Results for crystals that contain lead: formation energy and density

For 16 crystals that contain lead we compute the formation energy and density with PBEsol in VASP 6.6.1. The table gives the values. Unlike the other columns, the mean atomic mass results from the formula alone.

```
crystal     structure  mean atomic mass (u)  formation energy (eV/atom)  density (g/cm³)
GeSn4Pb7           Cm                 166.5                      0.2278            7.388
Pb4Te2SeS      P4/mmm                 149.4                     -0.3976            8.141
SnPb2TeSe2     I4/mmm                 136.4                     -0.4433            7.744
Nb3Pb           Pm-3n                 121.5                      0.0635           10.821
Hg2Pb3S5         C2/m                 118.3                     -0.3347            8.356
YScPb          I4/mmm                 113.7                     -0.5076            7.136
Sn2PbSe3        P-3m1                 113.6                     -0.4779            6.994
CdPb4S5         P-6m2                 110.2                     -0.4204            6.112
Si3Ge4Pb2C        R3m                  80.1                      0.4842            5.951
Sn2PbC3          P3m1                  80.1                      0.9957            7.973
ScPb2BiO6        Amm2                  76.4                     -1.6615            8.716
Nb2SnPb3O9         Cm                  71.3                     -1.9364            8.073
ZrTiPb2O6      P4/mcc                  64.9                     -2.4657            8.286
TiPbS4           Cmmm                  63.9                     -0.5199            4.724
Zr2SiPbO8       I-4m2                  45.5                     -2.5778            6.074
CaTi2PbO6        Amm2                  43.9                     -2.8192            6.118
```

The largest value of the formation energy belongs to Sn2PbC3 (0.9957 eV/atom) and the smallest to CaTi2PbO6 (-2.8192 eV/atom). The table shows a tendency for the mean atomic mass to increase with the formation energy. A comparison of Sn2PbC3 and SnPb2TeSe2 runs against this tendency. Sn2PbC3 has the higher formation energy of the two (0.9957 eV/atom against -0.4433 eV/atom), while its mean atomic mass (80.1 u) is lower than that of SnPb2TeSe2 (136.4 u). Averaging over the 5 crystals that contain oxygen, we obtain a formation energy of -2.2921 eV/atom. The remaining crystals average -0.1209 eV/atom.